Distance to the site's neighbours and change in volume per atom for cadmium-doped crystals that contain sulfur

Below are the distance to the site's neighbours and change in volume per atom of 8 cadmium-doped crystals that contain sulfur, each obtained from a PET-OMat-S+D3(BJ) calculation in UPET.

| crystal | crystal structure | defect | mean distance to neighbours (Å) | change in volume (%) |
|---|---|---|---|---|
| Zn6SeS5 | P3m1 | Cd-doped, cell of 36 atoms | 2.53 | 1.44 |
| Ga2S3 | Cc | Cd-doped, cell of 30 atoms | 2.51 | 1.80 |
| Ga3InSe2S2 | P3m1 | Cd-doped, cell of 32 atoms | 2.55 | 0.92 |
| GaIn3Se3S | P3m1 | Cd-doped, −1.6% biaxial strain in the (0001) plane, cell of 32 atoms | 2.66 | −0.40 |
| Ga2SeS | P3m1 | Cd-doped, cell of 32 atoms | 2.54 | 0.67 |
| Ga3InSe3S | P3m1 | Cd-doped, +2% biaxial strain in the (0001) plane, cell of 32 atoms | 2.62 | −0.61 |
| Y4As2S3 | P-6m2 | Cd-doped, cell of 27 atoms | 2.69 | −0.62 |
| GaIn3Se2S2 | P3m1 | Cd-doped, −3% biaxial strain in the (0001) plane, cell of 32 atoms | 2.59 | −0.79 |

In most cases, the distance to the site's neighbours is smaller where the change in volume per atom is larger. Cd-doped GaIn3Se3S has a larger change in volume per atom than Cd-doped GaIn3Se2S2 (−0.40 % against −0.79 %). Its distance to the site's neighbours is nevertheless larger: 2.66 Å against 2.59 Å. Of all entries, Cd-doped Ga2S3 shows the largest change in volume per atom (1.80 %) and Cd-doped GaIn3Se2S2 the smallest change in volume per atom (−0.79 %). Mean change in volume per atom: −0.22 % for the 4 crystals that contain indium, 0.82 % for the rest.